Calculations with rev-vdW-DF2 in VASP 6.6.1 gave the band gap and mean nearest-neighbour distance shown here. The set covers 11 crystals that contain oxygen. The mean atomic mass was not computed in these runs. It is set by the composition.

| crystal | structure | band gap (eV) | mean atomic mass (u) | mean nearest-neighbour distance (Å) |
|---|---|---|---|---|
| MgGe3O4 | I4mm | 1.82 | 38.3 | 2.018 |
| Mg2CdSnO4 | Pm | 0.56 | 43.0 | 2.100 |
| FeClO | Pmmn | 0.00 | 35.8 | 2.046 |
| Sn3O4 | P2_1/c | 2.04 | 60.0 | 2.093 |
| IrSO | P3m1 | 0.00 | 80.1 | 2.196 |
| BaSnCO | P3m1 | 0.00 | 71.0 | 2.244 |
| Zn2CdPbO4 | P4mm | 0.00 | 64.3 | 2.111 |
| Cr3InCl4O4 | Fmm2 | 0.93 | 39.7 | 2.120 |
| VCrCl2O2 | Pmm2 | 0.00 | 34.3 | 2.088 |
| RuO4 | C2/c | 2.33 | 33.0 | 1.700 |
| Ni3PtO8 | P-3m1 | 0.57 | 41.6 | 1.903 |

In most cases, where the mean atomic mass is higher, the mean nearest-neighbour distance is larger. Compare Sn3O4 and Cr3InCl4O4. Sn3O4 has the higher mean atomic mass, 60.0 u against 39.7 u. Its mean nearest-neighbour distance, 2.093 Å, is still smaller than the 2.120 Å of Cr3InCl4O4. One more exception concerns Ni3PtO8 and VCrCl2O2. The mean atomic mass is 41.6 u for Ni3PtO8 and 34.3 u for VCrCl2O2, so it is higher for Ni3PtO8. The mean nearest-neighbour distance is 1.903 Å for Ni3PtO8 and 2.088 Å for VCrCl2O2. So Ni3PtO8 has the smaller mean nearest-neighbour distance here as well. The mean nearest-neighbour distance spans from 1.700 Å for RuO4 to 2.244 Å for BaSnCO.

Calculations of this kind do not show whether all of these crystals can be made. Some of them exist only on paper.